# Point defects in crystals that contain tellurium: calculated outward shift of the neighbours, maximum gap near the Fermi level and maximum shift of a host atom

The table lists the outward shift of the neighbours, maximum gap near the Fermi level and maximum shift of a host atom of 15 point defects in crystals that contain tellurium, as calculated at the PBEsol level with GPAW.

| crystal | crystal structure | defect | mean outward shift of neighbours (Å) | max. gap near the Fermi level (eV) | max. shift of a host atom (Å) |
|---|---|---|---|---|---|
| TeO2 | P4_12_12 | Te vacancy, cell of 23 atoms | 0.327 | 1.15 | 1.019 |
| Ga2TeSe | – | Te-on-Ga antisite (next to 1 Ga and 3 Te), sheet, cell of 36 atoms | 0.242 | 0.32 | 0.911 |
| Bi2Sb2Te3Se3 | – | Se-on-Sb antisite (3-fold site), sheet, cell of 20 atoms | 0.133 | 0.34 | 0.797 |
| Zn2TeSe | R3m | Te vacancy, cell of 27 atoms | -0.391 | 1.12 | 0.759 |
| Ge2Sb4Te5Se3 | – | Sb vacancy (site 2 of 4), sheet, cell of 27 atoms | -0.130 | 0.49 | 0.479 |
| HfTeS | – | Te vacancy, sheet, cell of 35 atoms | 0.343 | 0.46 | 0.356 |
| GeSb2Te3Se | – | Te vacancy (next to 3 Ge and 3 Sb), sheet, cell of 27 atoms | -0.093 | 0.35 | 0.343 |
| GeTe | R3m | Ge-on-Te antisite, +1.6% biaxial strain in the (0001) plane, cell of 32 atoms | -0.212 | 0.28 | 0.292 |
| ScSbTe2Se | – | Te vacancy (next to 3 Sc), sheet, cell of 34 atoms | 0.281 | 0.89 | 0.287 |
| BiSbTe2Se | – | Te vacancy (site 3 of 4), sheet, cell of 19 atoms | -0.098 | 0.34 | 0.265 |
| SnPbTeS | R3m | Sn vacancy, cell of 27 atoms | 0.080 | 0.25 | 0.222 |
| Na2Te | antifluorite | Na-on-Te antisite, cell of 24 atoms | 0.159 | 0.64 | 0.159 |
| Zn4TeSe2S | Pm | Te-on-Se antisite (site 1 of 2), cell of 32 atoms | 0.123 | 0.85 | 0.141 |
| CdPbTeSe | R3m | Pb vacancy, cell of 27 atoms | 0.056 | 0.42 | 0.136 |
| Al5Ga3Te4Se4 | – | Al-on-Ga antisite (next to 1 Al and 3 Se), sheet, cell of 32 atoms | -0.006 | 1.30 | 0.070 |

No clear relation between the outward shift of the neighbours and the maximum gap near the Fermi level is apparent in this table. The extremes of the maximum gap near the Fermi level are given by the Al-on-Ga antisite in Al5Ga3Te4Se4 with 1.30 eV at the upper end and by the Sn vacancy in SnPbTeS with 0.25 eV at the lower end.